**Table of net spin moments per atom for crystals of space group I4mm**

Listed here are 7 crystals of space group I4mm with their net spin moments per atom. The values come from calculations with PW91, run in FLEUR MaX-R8.1. The geometries used here come from an earlier relaxation with PBEsol. The column of mean atomic masses is taken from the formulas and not from the calculations.

```
crystal   net moment per atom (μB)  mean atomic mass (u)
GdAl3Cu                      1.404                    60
GdAl3Ag                      1.406                    69
CoNi2Mo2                     0.335                    74
GdAl3Au                      1.399                    87
GdAl3Ni                      1.425                    59
LiGdAl3                      1.409                    49
Fe2CoNi2                     1.516                    58
```

The net spin moment per atom and the mean atomic mass mostly move in opposite directions in this table. Against the trend, GdAl3Ag combines a larger net spin moment per atom than GdAl3Cu (1.406 μB versus 1.404 μB) with a higher mean atomic mass (69 u versus 60 u). Replacing one element by the next in its group gives no steady trend in net spin moment per atom: GdAl3Cu 1.404 μB, GdAl3Ag 1.406 μB, GdAl3Au 1.399 μB. Similar net spin moment per atom does not imply similar mean atomic mass: GdAl3Au (1.399 μB, 87 u) and LiGdAl3 (1.409 μB, 49 u) show this. Fe2CoNi2 shows the largest net spin moment per atom in the table (1.516 μB), while CoNi2Mo2 shows the smallest (0.335 μB).